This table presents the density, formation energy, minimum optical phonon frequency and maximum zone-centre phonon frequency without LO shift of 9 crystals of four elements. The values were computed with SevenNet-0 using SevenNet 0.13.0.

```
crystal             density (g/cm³)  formation energy (eV/atom)  min. optical phonon at Γ (cm⁻¹)  max. phonon at Γ, no LO shift (cm⁻¹)
Cd2PbTe2Se (Imm2)               5.6                     -0.4709                               28                                 143.8
Fe6Co2Ni3Pt (Pm)                9.7                     -0.0649                               94                                 263.1
ZnCu2PbS4 (I-42m)               5.2                     -0.3637                               56                                 267.9
Zn2Cd2SeS3 (P3m1)               4.6                     -0.6765                               29                                 299.2
ZrHfNb2N4 (P2/m)                9.3                     -1.3596                             -165                                 453.5
LaYSc2O6 (R32)                  5.2                     -3.5142                             -153                                 659.5
La2AlInO6 (R-3)                 6.7                     -2.8987                               58                                 668.3
SrHf2PbO6 (Fm-3m)               8.7                     -2.9929                             -158                                 823.9
ZrAl2PbO6 (P4/mmm)              7.1                     -2.5156                             -226                                 852.2
```

Among the crystals in the table, Fe6Co2Ni3Pt has the highest density, at 9.7 g/cm³, while Zn2Cd2SeS3 has the lowest, at 4.6 g/cm³. The density and the maximum zone-centre phonon frequency without LO shift show no evident connection across these crystals. A phonon frequency shown as negative in the table is in fact imaginary, and the occurrence of such a frequency means that this form of the structure is not stable. Not every crystal considered here is necessarily one that can be made, because calculations of this kind do not show this, and some exist only on paper.